Worked example: mean nearest-neighbour distance and surface energy of films with (11-20) faces

The values in the table are not measured but calculated: mean nearest-neighbour distance and surface energy for 8 films with (11-20) faces, obtained with Stillinger-Weber in LAMMPS 22 Jul 2025.

| crystal | crystal structure | film | mean nearest-neighbour distance (Å) | surface energy (J/m²) |
|---|---|---|---|---|
| GaN(11-20) | wurtzite | 8.0 Å | 1.954 | 2.4 |
| Zn3Se2S(11-20) | P3m1 | 8.0 Å | 2.403 | 1.0 |
| ZnSe(11-20) | wurtzite | 6.1 Å | 2.455 | 1.0 |
| Zn2Cd2HgS5(11-20) | R3m | 8.1 Å | 2.427 | 0.9 |
| Zn2CdSe3(11-20) | P3m1 | 8.1 Å | 2.477 | 0.9 |
| CdHgS2(11-20) | R3m | 8.4 Å | 2.529 | 0.8 |
| Zn2Cd2Te3Se(11-20) | R3m | 11.1 Å | 2.636 | 0.7 |
| HgSe(11-20) | wurtzite | 6.6 Å | 2.634 | 0.5 |

In this set, no crystal has a mean nearest-neighbour distance above that of Zn2Cd2Te3Se(11-20) (2.636 Å), and none has one below that of GaN(11-20) (1.954 Å). On the whole, the surface energy decreases as the mean nearest-neighbour distance increases. Not every pair follows this. Although ZnSe(11-20) has a larger mean nearest-neighbour distance than Zn2Cd2HgS5(11-20) (2.455 Å against 2.427 Å), its surface energy is higher (1.0 J/m² against 0.9 J/m²).